Calculations with PBEsol in VASP gave the ionisation energy, band gap and electron affinity of 8 films that contain lanthanum, which are listed in the table.

| crystal | crystal structure | film | ionisation energy (eV) | band gap (eV) | electron affinity (eV) |
|---|---|---|---|---|---|
| LaAsTe(010) | Pnma | 4.1 Å | 4.9 | 0.4 | 4.539 |
| LaLuCO(11-20) | R3m | 7.1 Å | 2.7 | 0.7 | 2.007 |
| LaCuTeO(100) | P4/nmm | 8.3 Å | 3.2 | 1.1 | 2.015 |
| LaAgO2(11-20) | R-3m | 5.7 Å | 3.9 | 2.2 | 1.683 |
| La3YO6(11-20) | P3m1 | 7.7 Å | 4.1 | 2.9 | 1.249 |
| NaLaS2(110) | I4_1/amd | 4.1 Å | 4.9 | 2.9 | 2.046 |
| La2ScAlO6(11-20) | R-3 | 11.1 Å | 6.0 | 3.8 | 2.214 |
| KLaC2O6(010) | Cm | 10.4 Å | 6.2 | 4.1 | 2.107 |

The band gap was largest for KLaC2O6(010) and smallest for LaAsTe(010), with values of 4.1 eV and 0.4 eV. In most pairs of crystals, the one with the higher ionisation energy also had the larger band gap. LaAsTe(010) and LaAgO2(11-20) did not fit this. The ionisation energy of LaAsTe(010) was higher (4.9 eV against 3.9 eV), but its band gap, 0.4 eV, was smaller than the 2.2 eV of LaAgO2(11-20).